Here are the net spin moments per atom of 7 crystals of three elements, as obtained from PBE+rVV10L calculations with VASP 6.6.1. Before these calculations, the structures had been relaxed with PBEsol. The mean atomic mass is not a calculated result. It follows directly from the chemical formula.

| crystal | structure | net moment per atom (μB) | mean atomic mass (u) |
|---|---|---|---|
| Y3FeCu | P6_3/m | 0.0 | 77 |
| Y6FeCu3 | P-6 | 0.0 | 78 |
| GaMo4Se8 | F-43m | 0.1 | 83 |
| TiTaO4 | Cmmm | 0.1 | 49 |
| TiVO4 | Pc | 0.2 | 27 |
| K3FeF6 | Fm-3m | 0.5 | 29 |
| TiCoO3 | R-3 | 0.6 | 31 |

There is a tendency for the net spin moment per atom to be smaller where the mean atomic mass is higher. An exception to this is GaMo4Se8 compared with Y3FeCu. Its mean atomic mass is higher (83 u against 77 u), and still its net spin moment per atom (0.1 μB) is larger than that of Y3FeCu (0.0 μB). The same happens with TiCoO3 and TiVO4. Although TiCoO3 has the higher mean atomic mass, 31 u against 27 u, its net spin moment per atom of 0.6 μB is larger than that of TiVO4, which is 0.2 μB.